Using MACE with MACE-MPA-0+D3(BJ), the outward shift of the neighbours and maximum shift of a host atom were calculated for 19 point defects in crystals that contain bismuth, and the results are gathered in the table.

| crystal | crystal structure | defect | mean outward shift of neighbours (Å) | max. shift of a host atom (Å) |
|---|---|---|---|---|
| BiSbTe2S | Cm | Sb vacancy (3-fold site), cell of 29 atoms | 0.4 | 0.768 |
| Sc2BiClO4 | P4/mmm | Bi vacancy, cell of 31 atoms | 0.2 | 0.224 |
| Bi2SO2 | I4/mmm | Bi vacancy, cell of 24 atoms | 0.1 | 0.141 |
| LiRuBi2O6 | P2_1/c | Li vacancy, cell of 39 atoms | 0.1 | 0.190 |
| BiSe | P-3m1 | Se-on-Bi antisite (site 3 of 3), cell of 36 atoms | 0.1 | 0.117 |
| Li2NbBiO6 | R-3 | Li vacancy, cell of 39 atoms | 0.1 | 0.121 |
| NaLaBiI | P4/mmm | I vacancy, cell of 31 atoms | 0.1 | 0.066 |
| BiSbTe2Se | R3m | Bi-on-Sb antisite, +2.4% biaxial strain in the (0001) plane, cell of 35 atoms | 0.0 | 0.074 |
| NaBiTeSe | R3m | Bi-on-Te antisite, cell of 28 atoms | 0.0 | 0.126 |
| Bi2Sb2Te3S3 | R3m | Te-on-Sb antisite (site 1 of 2), cell of 30 atoms | 0.0 | 0.073 |
| Bi2I5Br | Cm | Br-on-I antisite (site 1 of 3), cell of 24 atoms | 0.0 | 0.089 |
| InBi4SbTe9 | P1 | Bi vacancy (site 4 of 4), cell of 29 atoms | 0.0 | 0.217 |
| In2BiSb | R3m | Sb-on-Bi antisite, +0.8% biaxial strain in the (0001) plane, cell of 28 atoms | -0.1 | 0.074 |
| Bi3Te2Se | P3m1 | Bi vacancy (site 2 of 6), cell of 35 atoms | -0.1 | 0.238 |
| BiSbTeSe2 | R3m | Te vacancy, cell of 34 atoms | -0.1 | 0.255 |
| SrMg2Bi2 | P-3m1 | Mg-on-Sr antisite, cell of 30 atoms | -0.1 | 0.120 |
| Bi4Se3 | R-3m | Bi vacancy (next to 3 Bi and 3 Se), cell of 27 atoms | -0.2 | 0.377 |
| Bi6Te5Se | P3m1 | Bi vacancy (site 6 of 6), cell of 35 atoms | -0.4 | 0.433 |
| Bi4Te3 | R-3m | Te vacancy (3-fold site), cell of 27 atoms | -0.5 | 0.505 |

For these crystals, the maximum shift of a host atom and the outward shift of the neighbours appear to vary independently of each other. The largest maximum shift of a host atom in the table belongs to the Sb vacancy in BiSbTe2S (0.768 Å), and the smallest to the I vacancy in NaLaBiI (0.066 Å).